# Films that contain tin: minimum direct gap, ionisation energy and electron affinity

Here are 6 films that contain tin. We calculated their minimum direct gap, ionisation energy and electron affinity with PBEsol+D3(BJ), using GPAW 26.7.0. Before these runs, the structures had already been relaxed, using PBE.

| crystal | crystal structure | film | minimum direct gap (eV) | ionisation energy (eV) | electron affinity (eV) |
|---|---|---|---|---|---|
| Ge2Sn2C(010) | Cm | 7.9 Å | 0.254 | 4.3 | 4.2 |
| SnSe2(001) | Fd-3m | 8.3 Å | 0.300 | 5.5 | 5.2 |
| SnO2(100) | Pbcn | 9.6 Å | 1.115 | 8.0 | 6.9 |
| SnSiO4(010) | Cmmm | 9.8 Å | 1.246 | 7.1 | 5.9 |
| Rb2SnO2(100) | P2_12_12_1 | 11.8 Å | 1.921 | 2.8 | 0.9 |
| Mg2ZnSnO4(001) | – | 9 Å, Sn at the surface | 2.401 | 4.6 | 2.8 |

The ionisation energy runs from 2.8 eV for Rb2SnO2(100) up to 8.0 eV for SnO2(100). Put the electron affinity next to the ionisation energy. Mostly, when one goes up, so does the other. The trend isn't perfect. Compare Ge2Sn2C(010) with Mg2ZnSnO4(001). Electron affinity: 4.2 eV and 2.8 eV. Ionisation energy: 4.3 eV and 4.6 eV. So Ge2Sn2C(010) has the larger electron affinity, but its ionisation energy is lower.